Crystals that contain phosphorus compared by band gaps

The table below lists the band gaps of 12 crystals that contain phosphorus, calculated with HSE06 in the unnamed plane-wave code. The crystal structures were relaxed with PBE+D3(BJ) before these calculations. The mean atomic mass needs no calculation, since the formula alone fixes it.

| crystal | mean atomic mass (u) | band gap (eV) |
|---|---|---|
| B4PN3 (P-6m2) | 15 | 0.439 |
| B4PN3 (Pmm2) | 15 | 2.099 |
| Al4PN3 (P-6m2) | 23 | 1.187 |
| AlB2P3 (P-6m2) | 24 | 0.000 |
| Sc2PBrCl2 (P2/m) | 45 | 2.119 |
| AlB3Sb2P2 (Pmm2) | 46 | 0.000 |
| Zn2PCl (P3m1) | 49 | 0.457 |
| Ti2Cd2P3Cl3 (C2/m) | 52 | 0.882 |
| TaPC2 (R3m) | 59 | 0.000 |
| Zr2Cd2P3Cl3 (C2/m) | 61 | 1.479 |
| ZrPI (P3m1) | 83 | 2.054 |
| Lu2PBrCl2 (P2/m) | 89 | 2.606 |

The band gap and the mean atomic mass vary largely independently of each other across the table. With a band gap of 2.099 eV, B4PN3 (Pmm2) is very close to Sc2PBrCl2 at 2.119 eV. In mean atomic mass, however, the two are well apart, at 15 u and 45 u. For the 3 crystals that contain aluminium, the mean band gap is 0.396 eV, while the other crystals average 1.348 eV.